Net spin moment per atom and work function across films with (100) faces

What follows is a table of 15 films with (100) faces. The net spin moment per atom and work function in it were calculated at the PBEsol level with VASP.

| crystal | crystal structure | film | net moment per atom (μB) | work function (eV) |
|---|---|---|---|---|
| RbMnSb(100) | P4/nmm | 9.2 Å | 1.3 | 2.566 |
| Ti4CuSi3(100) | – | 13 Å, Cu at the surface | 0.1 | 3.117 |
| SrFe2O3(100) | Cmmm | 5.8 Å | 1.1 | 3.207 |
| YMnSi(100) | P4/nmm | 7.8 Å | 0.6 | 3.462 |
| CeGa2Pd2(100) | P4/nmm | 4.2 Å | 0.3 | 4.057 |
| MgMnGe(100) | P4/nmm | 3.8 Å | 1.0 | 4.113 |
| Nb2MnCrP2(100) | Pmn2_1 | 3.5 Å | 0.1 | 4.235 |
| VMnAs(100) | P4/nmm | 8.9 Å | 0.8 | 4.317 |
| Fe2Ni3(100) | C2/m | 7.2 Å | 1.5 | 4.402 |
| FeCoTe2(100) | Imm2 | 5.9 Å | 0.4 | 4.632 |
| Ni5Pd(100) | C2/m | 11.3 Å | 0.6 | 4.683 |
| CoNi6(100) | C2/m | 14.9 Å | 0.8 | 4.812 |
| CoCu(100) | C2/m | 16.2 Å | 0.8 | 4.966 |
| HfVO4(100) | P2_1 | 9.6 Å | 0.2 | 5.066 |
| Mn3Co3Br2F10(100) | – | 10 Å, Br at the surface | 1.3 | 5.330 |

In this table I can't see any clear relation between net spin moment per atom and work function.